Table of minimum direct gaps for crystals that contain iodine

Using PySCF with PBE+D3, minimum direct gaps were computed for 7 crystals that contain iodine, and these values make up the table below. All geometries come from an earlier relaxation with PBE+D3(BJ). Keep in mind that the mean atomic mass follows from the formula alone.

```
crystal    structure  minimum direct gap (eV)  mean atomic mass (u)
CdHgI2Br2      P-4m2                     1.19                121.10
AgI           P4/nmm                     1.25                117.39
BiSI            Pnma                     1.69                122.65
SnPb3I8         P2/m                     2.00                146.29
BaI2           P-62m                     3.05                130.38
BaI2            Pnma                     3.55                130.38
BaI2       CdI2 type                     3.72                130.38
```

- Reading down the column, BaI2 (CdI2 type) has the largest minimum direct gap, 3.72 eV, and CdHgI2Br2 the smallest, 1.19 eV.
- Next, set minimum direct gap against mean atomic mass. On the whole, the crystals with a larger minimum direct gap are those with a higher mean atomic mass.
- BaI2 (Pnma) runs against this trend. Its minimum direct gap is larger than that of SnPb3I8 (3.55 eV against 2.00 eV), yet its mean atomic mass is lower (130.38 u against 146.29 u).
- If only the 3 crystals that contain barium are taken, the mean minimum direct gap is 3.44 eV. Without them it is 1.53 eV.